## Lattice parameter c and band gap in crystals of space group I4/mcm that contain aluminium

Listed here are 9 crystals of space group I4/mcm that contain aluminium with their lattice parameter c and band gap, as calculated with PBE in the unnamed code.

```
crystal	c (Å)	band gap (eV)
YAlO3	7.47	3.711
LaAlO3	7.67	3.571
ScAlO3	7.19	2.810
AlBiO3	7.69	1.560
AlInO3	7.21	0.776
AlGaO3	6.78	0.576
Zr2Al	5.38	0.000
Al2Pt	5.33	0.000
Al2Cu	4.84	0.000
```

In the series ScAlO3 2.810 eV, YAlO3 3.711 eV, LaAlO3 3.571 eV a single element descends its group, and the band gap rises at some steps and falls at others. On the whole, the band gap is larger where the lattice parameter c is larger. Compare AlBiO3 and YAlO3. Although the lattice parameter c of AlBiO3 (7.69 Å) is larger than that of YAlO3 (7.47 Å), the band gap of AlBiO3 (1.560 eV) is smaller than that of YAlO3 (3.711 eV). A near match in lattice parameter c (7.19 Å for ScAlO3, 7.21 Å for AlInO3) does not bring a match in band gap, which is 2.810 eV and 0.776 eV respectively. Averaged over the 6 crystals that contain oxygen, the band gap comes to 2.167 eV, against 0.000 eV for the rest.